Computed ionisation energy, electron affinity and mean nearest-neighbour distance for a set of films that contain nitrogen

Listed below are 9 films that contain nitrogen together with their ionisation energy, electron affinity and mean nearest-neighbour distance, as calculated with PBE in the unnamed code.

| crystal | crystal structure | film | ionisation energy (eV) | electron affinity (eV) | mean nearest-neighbour distance (Å) |
|---|---|---|---|---|---|
| LaY4N5(11-20) | R-3m | 7.0 Å | 2.739 | 1.792 | 2.237 |
| ScN(001) | – | 9 Å, Sc at the surface | 3.519 | 3.427 | 2.192 |
| WMoN2(11-20) | P3m1 | 5.9 Å | 4.145 | 4.059 | 1.968 |
| AlIn4Sb3N2(11-20) | R3m | 8.3 Å | 4.485 | 4.350 | 2.392 |
| Al2BN3(100) | Cmc2_1 | 4.5 Å | 4.507 | 2.776 | 1.689 |
| AlBPN(11-20) | P3m1 | 7.9 Å | 5.209 | 3.501 | 1.714 |
| ScAlIn2N4(11-20) | – | 7 Å, Al at the surface | 5.505 | 4.155 | 1.958 |
| Ga3InN4(010) | Cm | 8.3 Å | 5.555 | 4.528 | 1.947 |
| Au4N3F3(100) | C2 | 13.4 Å | 5.841 | 5.751 | 2.004 |

There is a general tendency for the ionisation energy to be higher where the electron affinity is larger. The tendency breaks down for WMoN2(11-20) and Al2BN3(100): WMoN2(11-20) has the larger electron affinity of the two (4.059 eV against 2.776 eV), yet its ionisation energy (4.145 eV) is lower than that of Al2BN3(100) (4.507 eV). A further exception involves AlIn4Sb3N2(11-20) and AlBPN(11-20): AlIn4Sb3N2(11-20) has the larger electron affinity (4.350 eV against 3.501 eV), yet its ionisation energy is lower than that of AlBPN(11-20) (4.485 eV against 5.209 eV). The ionisation energy is highest for Au4N3F3(100) (5.841 eV) and lowest for LaY4N5(11-20) (2.739 eV).